Formation energy and lattice parameter a of crystals of space group P3m1 that contain sulfur

Calculations with rev-vdW-DF2 in VASP gave formation energy and lattice parameter a for 20 crystals of space group P3m1 that contain sulfur, as tabulated below. The mean atomic mass column is derived from the formula and was not calculated.

```json
[
  {"crystal": "Bi4SeS", "formation energy (eV/atom)": -0.19, "mean atomic mass (u)": 158, "a (Å)": 4.17},
  {"crystal": "W2Te3S", "formation energy (eV/atom)": -0.23, "mean atomic mass (u)": 130, "a (Å)": 3.44},
  {"crystal": "Pt5Te3Se6S", "formation energy (eV/atom)": -0.35, "mean atomic mass (u)": 124, "a (Å)": 3.86},
  {"crystal": "Pt3WSe7S", "formation energy (eV/atom)": -0.33, "mean atomic mass (u)": 113, "a (Å)": 3.67},
  {"crystal": "Sb4SeS", "formation energy (eV/atom)": -0.13, "mean atomic mass (u)": 100, "a (Å)": 4.11},
  {"crystal": "In4SeS", "formation energy (eV/atom)": -0.35, "mean atomic mass (u)": 95, "a (Å)": 3.99},
  {"crystal": "ZnPbS2", "formation energy (eV/atom)": -0.61, "mean atomic mass (u)": 84, "a (Å)": 3.91},
  {"crystal": "GeSn4Se8S2", "formation energy (eV/atom)": -0.31, "mean atomic mass (u)": 83, "a (Å)": 3.79},
  {"crystal": "ZnSnPbS3", "formation energy (eV/atom)": -0.57, "mean atomic mass (u)": 81, "a (Å)": 3.94},
  {"crystal": "ReSnSeS3", "formation energy (eV/atom)": -0.26, "mean atomic mass (u)": 80, "a (Å)": 3.57},
  {"crystal": "TiPtSe2S2", "formation energy (eV/atom)": -0.84, "mean atomic mass (u)": 78, "a (Å)": 3.56},
  {"crystal": "GeSn3Se5S3", "formation energy (eV/atom)": -0.32, "mean atomic mass (u)": 77, "a (Å)": 3.74},
  {"crystal": "MoSn2Se3S3", "formation energy (eV/atom)": -0.40, "mean atomic mass (u)": 74, "a (Å)": 3.62},
  {"crystal": "TaWMo2S8", "formation energy (eV/atom)": -1.05, "mean atomic mass (u)": 68, "a (Å)": 3.21},
  {"crystal": "NbMo3Se3S5", "formation energy (eV/atom)": -0.93, "mean atomic mass (u)": 65, "a (Å)": 3.25},
  {"crystal": "ZrSnSeS3", "formation energy (eV/atom)": -1.03, "mean atomic mass (u)": 64, "a (Å)": 3.70},
  {"crystal": "ScGe2BiS5", "formation energy (eV/atom)": -0.83, "mean atomic mass (u)": 62, "a (Å)": 3.84},
  {"crystal": "HfTiS4", "formation energy (eV/atom)": -1.57, "mean atomic mass (u)": 59, "a (Å)": 3.52},
  {"crystal": "Ga2AgSbS5", "formation energy (eV/atom)": -0.47, "mean atomic mass (u)": 59, "a (Å)": 3.82},
  {"crystal": "Ga3InS4", "formation energy (eV/atom)": -0.68, "mean atomic mass (u)": 57, "a (Å)": 3.67}
]
```

- Mean atomic mass and formation energy tend to rise together: where mean atomic mass is higher, formation energy is usually higher.
- ZnPbS2 and GeSn3Se5S3 do not fit this pattern. Mean atomic mass is higher for ZnPbS2 (84 u against 77 u), while its formation energy is lower (-0.61 eV/atom against -0.32 eV/atom).
- Values of formation energy range from -1.57 eV/atom for HfTiS4 to -0.13 eV/atom for Sb4SeS.